In this table you will find 12 point defects in crystals that contain cadmium. I computed their maximum shift of a host atom, outward shift of the neighbours and defect formation energy with MACE-MPA-0, running MACE 0.3.16.

\begin{tabular}{lrrrrr}
\hline
crystal & crystal structure & defect & max. shift of a host atom (Å) & mean outward shift of neighbours (Å) & defect formation energy (eV) \\
\hline
In2CdSe4 & P-42m & In vacancy, cell of 27 atoms & 1.1 & -0.759 & 2.70 \\
Ga2CdO4 & spinel & Ga-on-Cd antisite, cell of 28 atoms & 0.2 & -0.212 & -1.20 \\
ZnCdO2 & R3m & O vacancy (next to 1 Cd and 3 Zn), cell of 27 atoms & 0.4 & 0.106 & 3.49 \\
La2CdNiSb4 & P-4m2 & Ni-on-Cd antisite, cell of 32 atoms & 0.3 & -0.081 & -0.46 \\
Lu2CdSe4 & spinel & Cd-on-Lu antisite, cell of 28 atoms & 0.1 & 0.044 & 3.92 \\
Zn3CdO4 & Cm & O vacancy (site 5 of 8), cell of 31 atoms & 0.3 & -0.122 & 4.21 \\
Zn2CdO3 & P6\_3mc & O vacancy (next to 3 Cd and 1 Zn), cell of 47 atoms & 0.3 & -0.169 & 2.55 \\
ZnCdSn2As4 & I-4 & Sn-on-As antisite, cell of 40 atoms & 0.2 & 0.123 & 0.72 \\
CdSn4Se5 & I4/m & Cd-on-Se antisite (next to 2 Cd and 4 Sn), cell of 30 atoms & 0.1 & 0.043 & 1.44 \\
CdSnO3 & R-3 & O vacancy, cell of 29 atoms & 0.3 & -0.032 & 3.68 \\
Mg5CdO6 & C2/m & Cd-on-Mg antisite (site 2 of 3), cell of 36 atoms & 0.2 & 0.124 & 3.77 \\
MgZn4CdO6 & Cm & Cd-on-Zn antisite (site 2 of 4), cell of 36 atoms & 0.2 & 0.178 & 0.95 \\
\hline
\end{tabular}

At one end of the range in defect formation energy stands the O vacancy in Zn3CdO4 with 4.21 eV, at the other the Ga-on-Cd antisite in Ga2CdO4 with −1.20 eV. I can make out no clear relation between defect formation energy and maximum shift of a host atom in this table.